For 10 crystals with the antifluorite structure we now have density and lattice parameter a, calculated at the PBE level in VASP 6.6.1. They are all in the table.

```
crystal,density (g/cm³),a (Å)
Be2C,2.5,4.3307
Ca2Ir,5.5,6.8958
Rb2Ir,4.6,8.0509
Ru2C,10.1,5.1979
Zr2Br,6.2,6.5348
Ag2Sn,7.9,6.5506
Sb2As,6.2,6.9838
Be2Se,3.5,5.6947
Ga2S,3.8,6.7024
Ag2I,6.5,7.0498
```

Rb2Ir comes out with the largest lattice parameter a, 8.0509 Å. The smallest lattice parameter a belongs to Be2C, at 4.3307 Å. In this table, lattice parameter a and density don't show any clear relation.